### Band gaps of crystals that contain tin, calculated

Calculated values of band gaps follow for 10 crystals that contain tin. Method: HSEsol. Program: the unnamed code. Geometry relaxation was done with a different method, r2SCAN, before these calculations. The mean atomic mass is not a calculated result. It follows from the formula.

```
crystal          structure  mean atomic mass (u)  band gap (eV)
Y2SiSnO7                Cm                  39.7           5.44
Cs2SnCl6             Fm-3m                  66.4           3.96
Cs3TlSn2Cl12         P-4m2                  70.3           3.89
SnS2                 I-42d                  60.9           2.87
SnS2                 Fd-3m                  60.9           1.97
InSnBi                I4mm                 147.5           0.00
In2Sn         antifluorite                 116.1           0.00
Cu3Sn                 Pmmn                  77.3           0.00
AuSn4                 Ccce                 134.4           0.00
Ge15Sn                P3m1                  75.5           0.00
```

The trend is negative. Crystals whose band gap is larger usually show a lower mean atomic mass. Cs3TlSn2Cl12 and SnS2 (Fd-3m) go against this. Cs3TlSn2Cl12 has the larger band gap (3.89 eV against 1.97 eV), yet its mean atomic mass is higher: 70.3 u against 60.9 u.